Change in volume per atom, maximum atomic spin moment, distance to the site's neighbours and density of states near the Fermi level of point defects in crystals that contain carbon: calculated values

We calculated the change in volume per atom, maximum atomic spin moment, distance to the site's neighbours and density of states near the Fermi level of 7 point defects in crystals that contain carbon using PBEsol as implemented in the unnamed code. The table below collects the values.

\begin{tabular}{lrrrrrr}
\hline
crystal & crystal structure & defect & change in volume (\%) & max. spin moment of an atom (μB) & mean distance to neighbours (Å) & DOS within 0.4 eV of the Fermi level (states/eV per atom) \\
\hline
Fe3C & Pnma & 12.5\% B & 0.4 & 1.8 & 2.0123 & 0.97 \\
Mn6AlCuC2 & P4/mmm & Ti-doped, cell of 40 atoms & 0.8 & 2.4 & 2.0190 & 0.86 \\
NbMnC & Pnc2 & N-doped, cell of 24 atoms & -0.2 & 1.8 & 2.0765 & 0.70 \\
V3Al2WC2 & P3m1 & Mn-doped, cell of 32 atoms & -0.6 & 0.6 & 1.9613 & 0.60 \\
Hf3GaC & Cmcm & 16.7\% Mn & -5.3 & 2.3 & 2.0545 & 0.59 \\
Zr2W2C3 & R3m & Fe-doped, cell of 28 atoms & -0.7 & 1.8 & 2.0176 & 0.40 \\
Si7Ge2SnC6 & Pm & Fe-doped, cell of 32 atoms & -0.7 & 2.0 & 1.9887 & 0.18 \\
\hline
\end{tabular}

- Among these crystals, Fe3C with 12.5% B had the highest density of states near the Fermi level, at 0.97 states/eV per atom, and Fe-doped Si7Ge2SnC6 the lowest, at 0.18 states/eV per atom.
- Where the density of states near the Fermi level was higher, the change in volume per atom was usually larger too.
- Not every pair followed this tendency. Hf3GaC with 16.7% Mn had the higher density of states near the Fermi level (0.59 states/eV per atom against 0.18 states/eV per atom for Fe-doped Si7Ge2SnC6), yet its change in volume per atom was smaller: −5.3 % against −0.7 %.
- Mn-doped V3Al2WC2 and Hf3GaC with 16.7% Mn matched closely in density of states near the Fermi level, with 0.60 states/eV per atom and 0.59 states/eV per atom, while their changes in volume per atom of −0.6 % and −5.3 % were clearly apart.